Crystals of space group Pnma: shear modulus and mean nearest-neighbour distance

For 12 crystals of space group Pnma, the shear modulus and mean nearest-neighbour distance were obtained from r2SCAN calculations carried out with the unnamed code, and the results are collected in the following table.

| crystal | shear modulus (GPa) | mean nearest-neighbour distance (Å) |
|---|---|---|
| BaZrTe3 | 19 | 3.02 |
| TlAgTe | 12 | 3.00 |
| TlAgSe | 13 | 2.86 |
| BaZrSe3 | 26 | 2.79 |
| PdGe | 52 | 2.49 |
| IrGe | 70 | 2.48 |
| PdSi | 70 | 2.43 |
| PtSi | 76 | 2.42 |
| Y2O3 | 75 | 2.27 |
| NiSi | 91 | 2.26 |
| GdScO3 | 89 | 2.13 |
| YScO3 | 89 | 2.12 |

Of all the entries, NiSi shows the highest shear modulus (91 GPa) and TlAgTe the lowest (12 GPa). As a rule, those crystals whose mean nearest-neighbour distance is larger have a shear modulus that is lower. An exception is NiSi compared with YScO3. Its mean nearest-neighbour distance is larger: 2.26 Å versus 2.12 Å. Its shear modulus is higher: 91 GPa versus 89 GPa. The 3 crystals that contain oxygen have a mean shear modulus of 84 GPa, compared with 48 GPa for the others. Along the series NiSi 91 GPa, PdSi 70 GPa, PtSi 76 GPa, which differ only in one element from the same group, the shear modulus rises at some steps and falls at others.